For 6 crystals of space group I4/mmm that contain hydrogen, the table gives the basal-plane Drude plasma energy and lattice parameter a as calculated with PBEsol using the unnamed plane-wave code.

```
crystal	basal-plane Drude plasma energy (eV)	a (Å)
Cu2PdH2	5.7	2.8345
Li2PdH2	4.1	3.0578
HfH2	4.0	3.4661
ZrH2	3.6	3.5163
TiH2	3.1	3.1771
Na2PdH2	3.0	3.5195
```

In most cases, a crystal with a higher basal-plane Drude plasma energy has a smaller lattice parameter a. HfH2 has a higher basal-plane Drude plasma energy than TiH2 (4.0 eV against 3.1 eV). Its lattice parameter a, at 3.4661 Å, is nevertheless larger than the 3.1771 Å of TiH2. The basal-plane Drude plasma energy ranges from 3.0 eV for Na2PdH2 to 5.7 eV for Cu2PdH2. With one element replaced by the next in its group, the basal-plane Drude plasma energy grows each time: TiH2 3.1 eV, ZrH2 3.6 eV, HfH2 4.0 eV.